**Calculated surface energy and minimum direct gap of films with (010) faces**

The table lists 10 films with (010) faces with their surface energy and minimum direct gap. All values come from r2SCAN+rVV10 calculations run in the unnamed code.

```
crystal         crystal structure    film  surface energy (J/m²)  minimum direct gap (eV)
Si2N2O(010)                Cmc2_1  11.0 Å                   2.42                    3.823
ScAlN2(010)                Pna2_1  13.7 Å                   2.09                    2.983
Na2GaCoO4(010)               C2/m   7.3 Å                   1.94                    0.654
ScAl2InO6(010)             P2_1/c   7.7 Å                   1.51                    2.202
MgZnO2(010)                Pmc2_1   5.6 Å                   1.50                    2.419
YSc2In2N5(010)               Imm2   9.2 Å                   1.27                    1.375
PbO2(010)                    Pbcn   8.9 Å                   1.25                    0.681
Mg2ZnO3(010)                 Immm   4.3 Å                   1.17                    2.889
NbVO5(010)                     Cm   5.5 Å                   0.72                    2.272
LiInSe2(010)               Pna2_1  17.1 Å                   0.53                    2.236
```

Si2N2O(010) has the largest minimum direct gap here, 3.823 eV. Na2GaCoO4(010) has the smallest, 0.654 eV. Does the minimum direct gap follow the surface energy? In this table, not in any clear way.